### Calculated density of states near the Fermi level and work function of films with (010) faces

Given below are density of states near the Fermi level and work function of 11 films with (010) faces, as calculated with optB88-vdW using CP2K. The geometries used here come from an earlier relaxation with PBEsol.

```json
[
  {"crystal": "Nb2AsP(010)", "crystal structure": "Imm2", "film": "5.1 Å", "DOS within 0.2 eV of the Fermi level (states/eV per atom)": 0.877, "work function (eV)": 4.67},
  {"crystal": "Zr2HfN3(010)", "crystal structure": "C2/m", "film": "14.4 Å", "DOS within 0.2 eV of the Fermi level (states/eV per atom)": 0.367, "work function (eV)": 3.49},
  {"crystal": "TiVSi4(010)", "crystal structure": "Amm2", "film": "3.5 Å", "DOS within 0.2 eV of the Fermi level (states/eV per atom)": 1.148, "work function (eV)": 4.80},
  {"crystal": "W3Mo2(010)", "crystal structure": "Fmmm", "film": "4.5 Å", "DOS within 0.2 eV of the Fermi level (states/eV per atom)": 0.911, "work function (eV)": 4.69},
  {"crystal": "HfTaSi(010)", "crystal structure": "Pnma", "film": "3.6 Å", "DOS within 0.2 eV of the Fermi level (states/eV per atom)": 0.779, "work function (eV)": 3.95},
  {"crystal": "Zr2SiGe(010)", "crystal structure": "Pmn2_1", "film": "14.0 Å", "DOS within 0.2 eV of the Fermi level (states/eV per atom)": 0.502, "work function (eV)": 3.02},
  {"crystal": "TiGe2(010)", "crystal structure": "Fddd", "film": "6.4 Å", "DOS within 0.2 eV of the Fermi level (states/eV per atom)": 0.501, "work function (eV)": 4.78},
  {"crystal": "Ta2W3Mo(010)", "crystal structure": "Cmm2", "film": "4.5 Å", "DOS within 0.2 eV of the Fermi level (states/eV per atom)": 1.099, "work function (eV)": 4.83},
  {"crystal": "ReSb4(010)", "crystal structure": "P-1", "film": "6.5 Å", "DOS within 0.2 eV of the Fermi level (states/eV per atom)": 0.541, "work function (eV)": 4.37},
  {"crystal": "TaNb(010)", "crystal structure": "Cmmm", "film": "4.6 Å", "DOS within 0.2 eV of the Fermi level (states/eV per atom)": 1.330, "work function (eV)": 4.90},
  {"crystal": "NbVC(010)", "crystal structure": "P2_1/m", "film": "6.0 Å", "DOS within 0.2 eV of the Fermi level (states/eV per atom)": 0.977, "work function (eV)": 3.76}
]
```

The density of states near the Fermi level ranges from 0.367 states/eV per atom for Zr2HfN3(010) to 1.330 states/eV per atom for TaNb(010). A larger work function mostly goes with a higher density of states near the Fermi level here. Compare TiGe2(010) (work function 4.78 eV, density of states near the Fermi level 0.501 states/eV per atom) with NbVC(010) (work function 3.76 eV, density of states near the Fermi level 0.977 states/eV per atom). TiGe2(010) has the larger work function, yet the lower density of states near the Fermi level. A mean density of states near the Fermi level of 1.069 states/eV per atom is found for the 3 crystals that contain tantalum, against 0.728 states/eV per atom for the rest. Similar work function does not imply similar density of states near the Fermi level, as shown by TiGe2(010) (4.78 eV, 0.501 states/eV per atom) and Ta2W3Mo(010) (4.83 eV, 1.099 states/eV per atom).